We run PBEsol calculations in VASP on 11 crystals of space group P6_3/mmc and collect their density, formation energy and mean nearest-neighbour distance in the table below.

| crystal | density (g/cm³) | formation energy (eV/atom) | mean nearest-neighbour distance (Å) |
|---|---|---|---|
| BaVS3 | 4.515 | -1.45 | 2.539 |
| ScInS3 | 3.745 | -1.12 | 2.524 |
| KCuO | 4.251 | -0.64 | 2.336 |
| WMo2N3 | 11.731 | -0.56 | 2.160 |
| Ti3CrC2 | 5.170 | -0.49 | 2.195 |
| Cr4AlN3 | 5.955 | -0.47 | 2.061 |
| Sc3Al | 3.203 | -0.28 | 3.026 |
| Li2InPb | 5.768 | -0.13 | 2.872 |
| Mg3Ag | 3.849 | -0.12 | 2.964 |
| ZnAl3 | 3.803 | 0.06 | 2.776 |
| CdB | 6.904 | 0.56 | 2.136 |

Of all these crystals, Cr4AlN3 shows the smallest mean nearest-neighbour distance at 2.061 Å, while Sc3Al reaches 3.026 Å, the largest mean nearest-neighbour distance here. When the mean nearest-neighbour distance goes up, the density mostly goes down. One exception shows up with Li2InPb and ScInS3: Li2InPb has the larger mean nearest-neighbour distance (2.872 Å against 2.524 Å), and still its density is higher, 5.768 g/cm³ against 3.745 g/cm³. WMo2N3 and CdB have almost the same mean nearest-neighbour distance, 2.160 Å and 2.136 Å, but their density differs clearly: 11.731 g/cm³ against 6.904 g/cm³.